The following table covers 12 arsenic-doped crystals. It shows their calculated substitution energy and maximum gap near the Fermi level, obtained with PBEsol in the unnamed code.

```
crystal,crystal structure,defect,substitution energy (eV),max. gap near the Fermi level (eV)
Al6Ge5,R-3c,"As-doped, cell of 66 atoms",0.060,0.3
InP,wurtzite,"As-doped, cell of 36 atoms",0.069,0.6
PtS,P4_2/mmc,"As-doped, −0.75% biaxial strain in the (001) plane, cell of 32 atoms",1.338,0.5
BiVO4,I4_1/a,"As-doped, cell of 24 atoms",1.355,2.0
Ag5PS4Cl2,Amm2,"As-doped, cell of 36 atoms",1.492,0.8
Pb2TeSe,P-1,"As-doped, cell of 32 atoms",1.494,0.3
In2O3,R-3c,"As-doped, cell of 30 atoms",2.097,0.4
Zn3HgS4,Pm,"As-doped, +2% biaxial strain in the (010) plane, cell of 32 atoms",2.397,0.9
MgCdSeS,Pmm2,"As-doped, cell of 32 atoms",2.792,0.9
Cu2ZnSnS4,I-4,"As-doped, cell of 32 atoms",3.030,0.2
LiTaO3,R3c,"As-doped, cell of 40 atoms",5.863,2.1
SnO2,Pa-3,"As-doped, cell of 24 atoms",6.184,0.5
```

The largest maximum gap near the Fermi level in this set belongs to As-doped LiTaO3, and the smallest maximum gap near the Fermi level belongs to As-doped Cu2ZnSnS4. Their values are 2.1 eV and 0.2 eV. The maximum gap near the Fermi level and the substitution energy show no clear relation in this table.

Two points apply to the defects. They are neutral, and their energies are for exchange of atoms with the pure elements.